## Density of states near the Fermi level, degree of spin polarisation near the Fermi level and net spin moment per atom calculated for crystals that contain iron

The 15 crystals that contain iron in the table below were treated with vdW-DF in SIESTA, and their calculated density of states near the Fermi level, degree of spin polarisation near the Fermi level and net spin moment per atom are listed. The crystal structures used in these calculations had previously been relaxed with PBE. It should be borne in mind that the mean atomic mass is determined by the formula and not by the calculations.

| crystal | DOS within 0.2 eV of the Fermi level (states/eV per atom) | mean atomic mass (u) | degree of spin polarisation (%) | net moment per atom (μB) |
|---|---|---|---|---|
| FeCuP (P-62m) | 0.519 | 50.12 | 1 | 0.658 |
| TaFeSe4 (Cmmm) | 0.775 | 92.11 | 26 | 0.306 |
| FeNi (P4/nmm) | 0.864 | 57.27 | 50 | 1.567 |
| FePd3 (I4/mmm) | 0.683 | 93.78 | 50 | 1.004 |
| FePd3 (Cu3Au type) | 0.842 | 93.78 | 51 | 1.057 |
| FePd3 (Pmmn) | 0.613 | 93.78 | 54 | 1.015 |
| FePd3 (Fm-3m) | 0.655 | 93.78 | 55 | 1.008 |
| Fe2CoNiB4 (Pm) | 0.492 | 34.07 | 55 | 0.173 |
| FeCoPt (I4mm) | 0.867 | 103.29 | 59 | 1.621 |
| FePtSb (P-62m) | 1.104 | 124.23 | 62 | 0.895 |
| FeCoNi (P2/m) | 0.823 | 57.82 | 64 | 1.660 |
| FeNi2Pt (P4mm) | 1.169 | 92.08 | 65 | 1.077 |
| FePd (R-3m) | 0.905 | 81.13 | 71 | 1.608 |
| Fe2CoPd (P-6m2) | 1.249 | 69.26 | 76 | 1.829 |
| AlFe2W (Heusler) | 0.802 | 80.63 | 90 | 0.223 |

Broadly speaking, the net spin moment per atom follows the density of states near the Fermi level: where one is higher, the other is usually larger. FePtSb and FeCoNi depart from this pattern: with 1.104 states/eV per atom against 0.823 states/eV per atom, FePtSb has the higher density of states near the Fermi level, yet its net spin moment per atom of 0.895 μB is smaller than the 1.660 μB found for FeCoNi. Of the crystals considered, Fe2CoPd has the largest net spin moment per atom, at 1.829 μB, whereas Fe2CoNiB4, at 0.173 μB, has the smallest.